Here we collect calculated values of the lattice parameter a and formation energy for 12 crystals of space group Pmm2 that contain mercury. Every value comes from PET-OMat-S calculations run in UPET.

```json
[
  {"crystal": "BeCd2HgSe4", "a (Å)": 4.1666, "formation energy (eV/atom)": -0.512},
  {"crystal": "Hg4SeS3", "a (Å)": 4.2847, "formation energy (eV/atom)": -0.138},
  {"crystal": "CdHgSeS", "a (Å)": 4.3169, "formation energy (eV/atom)": -0.389},
  {"crystal": "Zn3HgTe3S", "a (Å)": 4.3497, "formation energy (eV/atom)": -0.420},
  {"crystal": "Hg4TeSeS2", "a (Å)": 4.4029, "formation energy (eV/atom)": -0.135},
  {"crystal": "HgPbSeS", "a (Å)": 4.4060, "formation energy (eV/atom)": -0.251},
  {"crystal": "CdHgTeS", "a (Å)": 4.4682, "formation energy (eV/atom)": -0.316},
  {"crystal": "Cd2Hg2Te2SeS", "a (Å)": 4.5097, "formation energy (eV/atom)": -0.330},
  {"crystal": "Mg3HgTe3S", "a (Å)": 4.5246, "formation energy (eV/atom)": -0.745},
  {"crystal": "Mg2Hg2Te3S", "a (Å)": 4.5589, "formation energy (eV/atom)": -0.558},
  {"crystal": "HgPbTeSe", "a (Å)": 4.6428, "formation energy (eV/atom)": -0.219},
  {"crystal": "Zr3Ag3Hg2", "a (Å)": 4.9975, "formation energy (eV/atom)": 0.021}
]
```

For the lattice parameter a, the extremes are Zr3Ag3Hg2 (4.9975 Å) and BeCd2HgSe4 (4.1666 Å), the former being the largest and the latter the smallest. In this table there is no clear relation between the formation energy and the lattice parameter a. Of the crystals in the table, 7 contain selenium. Their lattice parameter a averages 4.3899 Å, against 4.5798 Å for the others.